## Density, lattice parameter c and volume per atom for crystals of space group R-3m that contain nitrogen

We calculated the density, lattice parameter c and volume per atom of 7 crystals of space group R-3m that contain nitrogen at the TM level with VASP 6.6.1. The values are listed in the table below.

| crystal | density (g/cm³) | c (Å) | volume per atom (Å³) |
|---|---|---|---|
| MgCN2 | 2.488 | 14.164 | 10.733 |
| NbAuN2 | 9.970 | 18.742 | 13.237 |
| NbCuN2 | 6.227 | 17.498 | 12.297 |
| MgHfN2 | 8.655 | 15.274 | 11.071 |
| NbAgN2 | 7.128 | 18.923 | 13.324 |
| MgTiN2 | 4.261 | 14.921 | 9.760 |
| MgZrN2 | 5.235 | 15.325 | 11.384 |

On the whole, the lattice parameter c tends to be larger where the volume per atom is larger. The trend does not hold for MgCN2 and MgTiN2. The volume per atom is larger for MgCN2 (10.733 Å³) than for MgTiN2 (9.760 Å³), but the lattice parameter c of MgCN2, 14.164 Å, is smaller than the 14.921 Å of MgTiN2. The 3 crystals that contain niobium have a mean lattice parameter c of 18.388 Å, compared with 14.921 Å for the remainder.